### Crystals that contain nitrogen: minimum direct gaps

Here are 10 crystals that contain nitrogen. We calculated their minimum direct gaps with PBE, using GPAW. Structures first, then these numbers. The structures were relaxed with r2SCAN. The mean atomic mass is just the formula, worked out. No calculation needed.

| crystal | minimum direct gap (eV) | mean atomic mass (u) |
|---|---|---|
| BNO4 (P3_121) | 5.412 | 14.8 |
| LiNO3 (R-3c) | 3.459 | 13.8 |
| Ga3AlN4 (Cm) | 2.518 | 36.5 |
| YAlN2 (P4/nmm) | 0.390 | 36.0 |
| MgGe2SnN4 (Cm) | 1.488 | 43.0 |
| Sc2AlBN4 (Pm) | 0.460 | 23.0 |
| Y3AlN4 (Cm) | 1.834 | 43.7 |
| ScInN2 (P4/nmm) | 0.649 | 46.9 |
| ScAlN2 (P4/nmm) | 0.271 | 25.0 |
| AgNO3 (R-3c) | 1.788 | 34.0 |

Compare the minimum direct gap with the mean atomic mass. There's no clear pattern in this table. Split the table. The 3 crystals that contain oxygen have a mean minimum direct gap of 3.553 eV. The others have 1.087 eV.